The shear modulus, transverse speed of sound and bulk modulus of crystals of space group Pm-3m

The table below gives the shear modulus, transverse speed of sound and bulk modulus of 10 crystals of space group Pm-3m, calculated with PBE in VASP 6.6.1. One column is not a result of the calculations at all: the mean atomic mass is given by the formula.

| crystal | shear modulus (GPa) | transverse speed of sound (km/s) | bulk modulus (GPa) | mean atomic mass (u) |
|---|---|---|---|---|
| Ba3CaBr8 | 7 | 1.270 | 26 | 91 |
| La3InB | 23 | 1.976 | 45 | 108 |
| Pb4Se3S | 27 | 1.868 | 48 | 137 |
| Ti3TlN | 37 | 2.141 | 152 | 72 |
| Sc3AlGe | 38 | 3.513 | 61 | 47 |
| Yb3SnO | 54 | 2.305 | 62 | 131 |
| Sc3InB | 55 | 3.619 | 78 | 52 |
| ZrIn3N4 | 65 | 2.895 | 164 | 61 |
| LaB6 | 130 | 5.245 | 174 | 29 |
| Sc4CN3 | 133 | 5.694 | 186 | 29 |

- The highest shear modulus in the table belongs to Sc4CN3, at 133 GPa, and the lowest to Ba3CaBr8, at 7 GPa.
- In most cases, going to a crystal with a higher transverse speed of sound also brings a higher shear modulus.
- La3InB and Pb4Se3S run against this: La3InB has the higher transverse speed of sound (1.976 km/s against 1.868 km/s), yet its shear modulus is lower (23 GPa against 27 GPa).